### Density and mean nearest-neighbour distance across crystals that contain zinc

Calculated density and mean nearest-neighbour distance for 12 crystals that contain zinc follow. Method: r2SCAN+rVV10, program: the unnamed code. Unlike the other columns, mean atomic mass is fixed by the formula. Calculations of this kind leave open whether each crystal can be made. Some of them exist only on paper.

```
crystal	mean atomic mass (u)	density (g/cm³)	mean nearest-neighbour distance (Å)
ZnPt (CsCl type)	130.23	15.49	2.63
ZnPbP2 (I-42d)	83.63	5.89	2.43
Zn5CdSe6 (P3m1)	76.09	5.41	2.46
ZnSnS2 (P-6m2)	62.05	3.78	2.41
YZn3C2 (P6/mmm)	51.51	6.71	2.35
MgZn2Sn3O6 (P3m1)	50.60	5.33	2.05
Zn5CdO6 (P3m1)	44.61	6.00	1.97
Zn2NiO3 (P-3m1)	39.57	6.98	2.11
TiZn2GeO6 (R3)	34.73	5.90	1.89
TiZn2Ni2SiO8 (Imm2)	32.29	5.41	1.83
Li2Nb2ZnO7 (I4/mmm)	31.42	4.61	2.01
Mg2ZnO3 (Immm)	27.00	4.79	2.09
```

Of all entries, ZnPt shows the largest mean nearest-neighbour distance (2.63 Å) and TiZn2Ni2SiO8 the smallest (1.83 Å). Crystals with a larger mean nearest-neighbour distance mostly have a higher mean atomic mass as well. An exception: Mg2ZnO3 has a larger mean nearest-neighbour distance than Zn5CdO6 (2.09 Å, 1.97 Å), while its mean atomic mass of 27.00 u is lower than the 44.61 u of Zn5CdO6. The same break in the trend shows for Zn2NiO3 and MgZn2Sn3O6. The mean nearest-neighbour distance of Zn2NiO3 is larger, 2.11 Å against 2.05 Å, while its mean atomic mass (39.57 u) is lower than that of MgZn2Sn3O6 (50.60 u).